For 18 crystals of space group P4/mmm, the longitudinal speed of sound, elastic constant C13, elastic constant C11 and elastic constant C44 were calculated with SevenNet-0 using SevenNet 0.13.0, and the results are given in the table.

```
crystal    longitudinal speed of sound (km/s)  C13 (GPa)  C11 (GPa)  C44 (GPa)
LiInO                                    4.26       1.80      127.4      18.57
CdPbSe2                                  3.37      25.83       81.8      17.28
Mg6ZnSn                                  4.02      33.73       54.6       6.32
Cd2TeSe                                  3.44      40.17       79.5      18.91
ZrHfAsC                                  5.35      42.63      251.3      60.57
Zn2TeSe                                  3.91      46.35       99.5      27.04
Hg2TeSe                                  2.67      48.78       70.2      15.81
Ba2NbInO6                                5.90      74.47      251.9      65.03
HfTiAsC                                  6.02      85.60      269.2      55.17
CsLaSn2O6                                5.86      85.67      231.9      74.97
TiAl                                     6.15     101.54      134.4      40.63
BaHfAl2O6                                6.77     130.53      304.0      91.76
Ta3Nb                                    3.78     176.84      203.8       6.25
CoPt                                     4.43     179.40      339.4      95.48
TaNbCo6                                  5.35     197.00      281.0      81.14
TaCo6W                                   5.30     222.76      330.1      98.92
TaNbW2                                   4.47     224.34      310.8      46.35
Co6WMo                                   5.87     240.64      410.0     106.58
```

Values of the longitudinal speed of sound range from 2.67 km/s for Hg2TeSe to 6.77 km/s for BaHfAl2O6. A broad positive relation between elastic constant C44 and longitudinal speed of sound is seen: the crystals with a higher elastic constant C44 mostly show a higher longitudinal speed of sound.

One deviation is seen for CoPt compared with TiAl: the elastic constant C44 is higher for CoPt (95.48 GPa) than for TiAl (40.63 GPa), whereas the longitudinal speed of sound of CoPt (4.43 km/s) is lower than that of TiAl (6.15 km/s). For the remaining crystals the mean longitudinal speed of sound is 5.25 km/s, whereas for the 4 crystals that contain selenium it is 3.35 km/s.